The elastic constant C12 and maximum zone-centre phonon frequency without LO shift of 6 elemental crystals follow, all computed in VASP with optB86b-vdW.

```
crystal       C12 (GPa)  max. phonon at Γ, no LO shift (cm⁻¹)
Ru (hcp)            194                                 259.8
Pd (hcp)            179                                 218.7
C (diamond)         131                                1291.7
Si (diamond)         60                                 504.4
Ge (diamond)         40                                 275.0
Sn (diamond)         30                                 180.3
```

In this set, elastic constants C12 do not follow maximum zone-centre phonon frequencies without LO shift in any clear way. The highest maximum zone-centre phonon frequency without LO shift belongs to C (1291.7 cm⁻¹), the lowest to Sn (180.3 cm⁻¹).